Density, lattice parameter a and band gap for a set of crystals of space group R3 that contain sulfur

For 6 crystals of space group R3 that contain sulfur I computed the density, lattice parameter a and band gap with WC in SIESTA 5.4.2, and the results are collected in the table below.

```
crystal     density (g/cm³)  a (Å)  band gap (eV)
Al3GaS6               3.226  6.094            1.8
MgHgSi2S6             4.206  6.111            1.3
ScAlGaInS6            3.790  6.335            1.4
ScGa2InS6             4.096  6.337            1.1
ZnCd5S6               4.739  7.066            1.3
Y3Au3Se4S2            6.737  7.731            0.0
```

Looking at the lattice parameter a, the extremes are Y3Au3Se4S2 at 7.731 Å and Al3GaS6 at 6.094 Å. On the whole, a larger lattice parameter a goes along with a higher density in this set.

This does not hold for ScAlGaInS6 and MgHgSi2S6: the lattice parameter a of ScAlGaInS6 is larger (6.335 Å compared with 6.111 Å), but its density is lower, 3.790 g/cm³ against 4.206 g/cm³. For the 3 crystals that contain gallium, the mean lattice parameter a is 6.255 Å. The rest of the table averages 6.969 Å.